For 13 films that contain selenium, the minimum direct gap and ionisation energy were calculated with r2SCAN+D3(BJ) using VASP, and the results are collected in the following table. Before these calculations, the structures had been relaxed with PBEsol.

\begin{tabular}{lrrrr}
\hline
crystal & crystal structure & film & minimum direct gap (eV) & ionisation energy (eV) \\
\hline
Cd2HgSeS2(11-20) & P3m1 & 8.4 Å & 1.58 & 5.946 \\
ZnHgSe2(10-10) & P6\_3mc & 7.2 Å & 1.01 & 5.532 \\
Hg2TeSe(010) & Pmc2\_1 & 7.7 Å & 0.64 & 5.082 \\
Sb4Te3Se3(010) & C2/m & 8.3 Å & 0.92 & 4.942 \\
BaSeS3(001) & P2\_1/m & 6.8 Å & 1.64 & 5.189 \\
Mg2Si2SeO5(100) & – & 12 Å, Se at the surface & 1.24 & 4.157 \\
Zn5TeSe2S2(100) & Imm2 & 8.0 Å & 2.00 & 5.445 \\
GaCuSe2(110) & I-42d & 7.9 Å & 1.40 & 5.306 \\
Na2Li2TeSe(11-20) & R3m & 4.7 Å & 2.98 & 4.553 \\
CdSe(11-20) & wurtzite & 10.8 Å & 1.87 & 6.048 \\
ZnHg4Se5(11-20) & R3m & 8.5 Å & 1.01 & 5.592 \\
MgSe(10-10) & wurtzite & 18.3 Å & 3.20 & 6.506 \\
HgSe(110) & zinc blende & 13.1 Å & 0.45 & 5.447 \\
\hline
\end{tabular}

Sorting the crystals by minimum direct gap reveals no consistent pattern in their ionisation energy. In this set, MgSe(10-10) stands at the top in ionisation energy, with 6.506 eV, and Mg2Si2SeO5(100) at the bottom, with 4.157 eV.